Here 12 crystals that contain palladium appear with their effective electron mass and minimum direct gap, each computed with PBEsol using VASP 6.6.1.

| crystal | structure | electron mass (mₑ) | minimum direct gap (eV) |
|---|---|---|---|
| RbLaPdO3 | Imm2 | 0.480 | 0.927 |
| HfPdSn | half-Heusler | 0.491 | 1.276 |
| LiZrAlPd | F-43m | 1.055 | 1.043 |
| Rb4PdPtC4 | P-3m1 | 0.354 | 1.283 |
| Na2Pd3Se4 | Fddd | 0.402 | 0.563 |
| K4PdPtC4 | P-3m1 | 0.308 | 1.137 |
| Cs4PdPtC4 | P-3m1 | 0.387 | 1.464 |
| Nb2Pd3Se8 | Pbam | 0.489 | 0.562 |
| BaSrPdO3 | Imm2 | 0.442 | 0.613 |
| NaPdPSe4 | I4/mcm | 0.398 | 1.154 |
| Cs4PdPt | R-3m | 0.518 | 0.977 |
| K2PdBr4 | P4/mmm | 0.742 | 1.184 |

Across these crystals, the minimum direct gap does not follow the effective electron mass in any clear way. HfPdSn and Nb2Pd3Se8 have nearly the same effective electron mass (0.491 mₑ and 0.489 mₑ) but clearly different minimum direct gaps (1.276 eV and 0.562 eV). Nb2Pd3Se8 shows the smallest minimum direct gap, 0.562 eV, and Cs4PdPtC4 the largest, 1.464 eV.

These results say nothing about whether every crystal here can actually be made. Some are known only from calculations.